**Electron–phonon coupling constant, basal-plane phonon-limited resistivity at 300 K and volume per atom of crystals that contain cobalt**

Below are electron–phonon coupling constant, basal-plane phonon-limited resistivity at 300 K and volume per atom of 7 crystals that contain cobalt, calculated with r2SCAN using the unnamed code.

```
crystal            electron–phonon coupling λ  basal-plane phonon-limited resistivity at 300 K (μΩ cm)  volume per atom (Å³)
AlGa2Co2 (P-3m1)                          0.3                                                    17.28                  13.3
Al5Co (I4/mcm)                            0.3                                                    35.68                  15.3
AlCo2Ge2 (P-3m1)                          0.2                                                    12.32                  13.2
TiAl5Co (P4/mmm)                          0.2                                                    10.04                  15.1
Al3Co2Ru (P4/mmm)                         0.2                                                     6.87                  12.0
CoSn (P6/mmm)                             0.2                                                    51.52                  16.6
NbAl5Co4 (P4/mmm)                         0.1                                                    10.49                  12.3
```

Of all entries, CoSn has the largest volume per atom (16.6 Å³) and Al3Co2Ru the smallest (12.0 Å³). Crystals with a larger volume per atom mostly have a higher basal-plane phonon-limited resistivity at 300 K as well. TiAl5Co and AlCo2Ge2 go against this: TiAl5Co has the larger volume per atom of the two (15.1 Å³ against 13.2 Å³), yet its basal-plane phonon-limited resistivity at 300 K is lower, 10.04 μΩ cm against 12.32 μΩ cm.